Listed below are the transverse speed of sound and elastic constant C33 of 9 crystals of space group P4/mmm, as obtained from calculations at the MACE-MPA-0 level with MACE.

| crystal | transverse speed of sound (km/s) | C33 (GPa) |
|---|---|---|
| Ba3ZrSn2O9 | 3.543 | 259 |
| ZrCrN2 | 3.901 | 413 |
| BaZrSeO2 | 2.978 | 142 |
| Sc2PCl3 | 3.477 | 164 |
| Re2MoO9 | 4.263 | 546 |
| Mg2HfTiO6 | 3.799 | 347 |
| Cs2YAuI6 | 1.214 | 13 |
| Fe2Co2N | 3.531 | 393 |
| KYNb2O6 | 3.525 | 357 |

Re2MoO9 shows the highest transverse speed of sound in the set, 4.263 km/s, while the lowest transverse speed of sound, 1.214 km/s, is found for Cs2YAuI6. The data suggest a general tendency: where the transverse speed of sound is higher, the elastic constant C33 is usually higher too. Ba3ZrSn2O9 and KYNb2O6 go against this tendency. Ba3ZrSn2O9 has the higher transverse speed of sound of the two (3.543 km/s against 3.525 km/s). Yet its elastic constant C33 is lower: 259 GPa against 357 GPa. A comparison of Sc2PCl3 and Fe2Co2N shows that a nearly equal transverse speed of sound (3.477 km/s, 3.531 km/s) can go with a clearly different elastic constant C33 (164 GPa, 393 GPa).